**Minimum optical phonon frequency, maximum zone-centre phonon frequency without LO shift and mean nearest-neighbour distance of crystals that contain tantalum**

The table below gives calculated values of the minimum optical phonon frequency, maximum zone-centre phonon frequency without LO shift and mean nearest-neighbour distance for 10 crystals that contain tantalum. All calculations used MACE-MPA-0 as implemented in MACE.

| crystal | min. optical phonon at Γ (cm⁻¹) | max. phonon at Γ, no LO shift (cm⁻¹) | mean nearest-neighbour distance (Å) |
|---|---|---|---|
| Mg2ScTaO6 (Fm-3m) | -287 | 903.3 | 2.154 |
| Ba3Ta2SnO9 (P-3m1) | -101 | 753.8 | 2.203 |
| TaNb7C8 (Fmm2) | 92 | 505.9 | 2.277 |
| TaVSi2 (R-3m) | 149 | 341.8 | 2.435 |
| Ta2AsP (Imm2) | 103 | 339.7 | 2.544 |
| TaAlCoRu (P4mm) | 132 | 338.0 | 2.611 |
| TiTaSi (half-Heusler) | 134 | 310.3 | 2.615 |
| TaWSi2 (P4/mmm) | -157 | 302.4 | 2.502 |
| Ta2CoMo (Heusler) | 129 | 229.6 | 2.723 |
| TaCo2Ru (P4/mmm) | 90 | 189.0 | 2.640 |

The maximum zone-centre phonon frequency without LO shift ranges from 189.0 cm⁻¹ for TaCo2Ru to 903.3 cm⁻¹ for Mg2ScTaO6. A higher maximum zone-centre phonon frequency without LO shift mostly goes together with a smaller mean nearest-neighbour distance.

One departure from this trend involves TaAlCoRu and TaWSi2: although the maximum zone-centre phonon frequency without LO shift of TaAlCoRu is higher (338.0 cm⁻¹ versus 302.4 cm⁻¹), its mean nearest-neighbour distance, 2.611 Å, is larger than that of TaWSi2, 2.502 Å. Of the crystals in the table, 3 contain cobalt. Their mean maximum zone-centre phonon frequency without LO shift is 252.2 cm⁻¹, whereas that of the others is 493.9 cm⁻¹. In the phonon frequencies listed in the table, negative values denote imaginary frequencies, which indicate that the structure is not stable in this form. Calculations of this kind do not show whether all of these crystals can be made, and some of them exist only on paper.